# Table of minimum optical phonon frequency, mean nearest-neighbour distance, maximum zone-centre phonon frequency without LO shift and band gap: crystals of space group I-42d

The minimum optical phonon frequency, mean nearest-neighbour distance, maximum zone-centre phonon frequency without LO shift and band gap of 9 crystals of space group I-42d were computed with the unnamed code, using PBEsol, and are shown in the following table.

| crystal | min. optical phonon at Γ (cm⁻¹) | mean nearest-neighbour distance (Å) | max. phonon at Γ, no LO shift (cm⁻¹) | band gap (eV) |
|---|---|---|---|---|
| BeSnAs2 | 75 | 2.35 | 532 | 0.6 |
| Hf2GeN4 | 78 | 1.92 | 777 | 1.5 |
| LiInSe2 | 58 | 2.54 | 351 | 1.6 |
| TlCuSe2 | 44 | 2.47 | 203 | 0.0 |
| Sc2SnTe | -25 | 2.80 | 232 | 0.2 |
| AlAgSe2 | 25 | 2.45 | 352 | 1.1 |
| GeSnP2 | 54 | 2.45 | 349 | 0.0 |
| CuSnP2 | 84 | 2.31 | 336 | 0.0 |
| CdSiBi2 | 12 | 2.74 | 296 | 0.0 |

On the whole, a larger mean nearest-neighbour distance goes together with a lower minimum optical phonon frequency in this table. One exception is LiInSe2. Its mean nearest-neighbour distance is larger than that of AlAgSe2 (2.54 Å against 2.45 Å), and still its minimum optical phonon frequency, at 58 cm⁻¹, is higher than that of AlAgSe2, at 25 cm⁻¹. Of the crystals in the table, CuSnP2 has the highest minimum optical phonon frequency (84 cm⁻¹) and Sc2SnTe the lowest (-25 cm⁻¹).

The table lists the phonon frequencies. A value below zero should be understood as an imaginary frequency, which shows that this form of the structure is not stable.